Calculated ionisation energy, electron affinity and minimum direct gap for films with (11-20) faces

Listed are 8 films with (11-20) faces with their ionisation energy, electron affinity and minimum direct gap, as calculated in the unnamed code with r2SCAN. The structures used here came from an earlier relaxation with LDA.

```
crystal             crystal structure              film  ionisation energy (eV)  electron affinity (eV)  minimum direct gap (eV)
MgSnN2(11-20)                     R3m             8.4 Å                     5.1                    4.66                    0.483
In4As3N(11-20)                    R3m            10.2 Å                     5.1                    4.55                    0.559
Si3Ge3Sn2C2(11-20)                R3m             3.7 Å                     4.7                    4.40                    0.501
Al2InBSb4(11-20)                  R3m             8.4 Å                     4.8                    4.10                    0.875
Ga2AsP(11-20)                     R3m             7.8 Å                     5.4                    4.06                    1.847
Hg2AsI(11-20)                     R3m             4.4 Å                     5.8                    3.37                    2.454
SiGe3(11-20)                      R3m  11.8 Å, H-capped                     4.5                    3.36                    1.151
MgSiO3(11-20)                     R-3             7.1 Å                     6.9                    2.60                    4.345
```

The electron affinity ranged from 2.60 eV for MgSiO3(11-20) to 4.66 eV for MgSnN2(11-20). A tendency showed between electron affinity and minimum direct gap: as one rose, the other mostly fell. The comparison of In4As3N(11-20) with Si3Ge3Sn2C2(11-20) ran the other way. With 4.55 eV against 4.40 eV, In4As3N(11-20) had the larger electron affinity, yet its minimum direct gap of 0.559 eV was larger than the 0.501 eV of Si3Ge3Sn2C2(11-20).